This page lists the transverse speed of sound, longitudinal speed of sound, band gap and mean nearest-neighbour distance of 9 crystals that contain lithium. I calculated all values with r2SCAN in the unnamed plane-wave code.

| crystal | transverse speed of sound (km/s) | longitudinal speed of sound (km/s) | band gap (eV) | mean nearest-neighbour distance (Å) |
|---|---|---|---|---|
| Li5TiAs2N (P4/mmm) | 3.988 | 6.407 | 0.0 | 2.2046 |
| Li8TiO6 (P6_3cm) | 4.752 | 7.995 | 4.6 | 1.8972 |
| Ba2LiRuO6 (Fm-3m) | 2.851 | 5.153 | 0.0 | 2.1042 |
| Li2Zn2AsP (P-4m2) | 3.489 | 5.620 | 1.3 | 2.4988 |
| Li5HfAs2N (P4/mmm) | 3.304 | 5.403 | 0.0 | 2.2403 |
| LiPd2Si (Heusler) | 2.419 | 5.179 | 0.0 | 2.5567 |
| Li2In4Bi2Se3S (C2) | 1.683 | 3.172 | 0.0 | 2.6042 |
| LiIn2BiSeS (Imm2) | 1.712 | 3.228 | 0.0 | 2.5987 |
| Li2In4Bi2SeS3 (C2) | 1.729 | 3.285 | 0.0 | 2.5657 |

On the whole, longitudinal speed of sound rises with transverse speed of sound in this table, with some exceptions. One case against the trend: for Ba2LiRuO6 the transverse speed of sound is 2.851 km/s and the longitudinal speed of sound is 5.153 km/s, for LiPd2Si the transverse speed of sound is 2.419 km/s and the longitudinal speed of sound is 5.179 km/s. The higher transverse speed of sound here comes with the lower longitudinal speed of sound. Mean longitudinal speed of sound: 3.228 km/s for the 3 crystals that contain indium, 5.960 km/s for all others. Of all entries, Li8TiO6 has the highest longitudinal speed of sound, at 7.995 km/s, and Li2In4Bi2Se3S has the lowest, at 3.172 km/s.